The basal-plane Drude plasma energy, basal-plane product of resistivity and mean free path and Fermi velocity of 13 crystals of two elements were calculated with r2SCAN. The program was the unnamed code. The results are in the table. The mean atomic mass needs no calculation of the crystal. The formula is enough.

| crystal | structure | mean atomic mass (u) | basal-plane Drude plasma energy (eV) | basal-plane product of resistivity and mean free path (×10⁻¹⁶ Ω m²) | mean Fermi velocity (×10⁵ m/s) |
|---|---|---|---|---|---|
| ZrAs | NiAs type | 83.07 | 3.27 | 22.665 | 4.644 |
| Ta2Si | CdI2 type | 129.99 | 4.45 | 16.061 | 4.942 |
| V2Al | I4/mmm | 42.96 | 4.83 | 7.752 | 2.993 |
| AgPt2 | I4/mmm | 166.01 | 6.72 | 5.874 | 3.518 |
| TiW2 | I4/mmm | 138.52 | 6.81 | 5.730 | 4.339 |
| CuIr | WC type | 127.88 | 6.87 | 5.869 | 3.088 |
| ScC2 | P6/mmm | 22.99 | 6.96 | 8.053 | 6.770 |
| AgPt | R-3m | 151.48 | 7.88 | 7.295 | 9.018 |
| AgAu3 | I4/mmm | 174.69 | 8.22 | 9.900 | 12.863 |
| IrRu3 | P-6m2 | 123.86 | 8.42 | 5.094 | 6.261 |
| InAg3 | I4/mmm | 109.61 | 8.70 | 9.132 | 13.435 |
| RuMo | R-3m | 98.51 | 9.29 | 4.213 | 5.857 |
| NbC2 | P6/mmm | 38.98 | 10.02 | 4.630 | 8.403 |

InAg3 has the highest Fermi velocity in the table, 13.435 ×10⁵ m/s. The lowest Fermi velocity belongs to V2Al, with 2.993 ×10⁵ m/s. As a rule, the basal-plane Drude plasma energy is higher in the crystals whose Fermi velocity is higher. The rule is not strict. Ta2Si has a higher Fermi velocity than CuIr (4.942 ×10⁵ m/s against 3.088 ×10⁵ m/s). Yet its basal-plane Drude plasma energy is lower: 4.45 eV against 6.87 eV.